# Results for crystals that contain calcium: minimum direct gaps

The table lists the minimum direct gaps of 21 crystals that contain calcium, calculated with mBJ in VASP. A relaxation with r2SCAN precedes these calculations and supplies the crystal structures. The mean atomic mass in the table follows from the formula and is not a calculated result.

```
crystal     structure  mean atomic mass (u)  minimum direct gap (eV)
K2CaC2O6         R-3m                  21.7                    6.823
CaMgO2           Pmmn                  24.1                    6.032
SrCaHf2O6        Amm2                  58.1                    5.501
SrCaTaGaO6        I-4                  47.4                    5.460
CaTeO4           Cmcm                  38.6                    4.858
CaHf2PbO6        Amm2                  70.0                    4.428
SrCaNbGaO6        I-4                  38.6                    4.379
CaZrIn2O6         R32                  45.7                    4.286
CaZrO3             Cm                  35.9                    4.242
Ca3ZnO4         Pm-3m                  31.2                    3.718
CaGeO3           Pnma                  32.1                    3.663
Ca2ZrTiO6      P4/mmm                  31.5                    3.505
CaTiO3           Pnma                  27.2                    3.389
Ca2ScTaO6      P4/mmm                  40.2                    3.373
SrCa2Ti3O9       Amm2                  30.4                    3.269
BaCaTi2O6        Amm2                  36.9                    3.253
Ca2HgB2O6        R-3m                  36.2                    3.233
CaVAsO6            Cm                  29.1                    3.156
CaMgNCl         I-4m2                  28.5                    2.702
Ca2ScNbO6      P4/mmm                  31.4                    2.337
Ca3SiO           Imma                  32.9                    0.470
```

In this table, the minimum direct gap and the mean atomic mass show no clear relation. A close match in minimum direct gap (4.428 eV for CaHf2PbO6, 4.379 eV for SrCaNbGaO6) comes with a clear difference in mean atomic mass (70.0 u for CaHf2PbO6, 38.6 u for SrCaNbGaO6).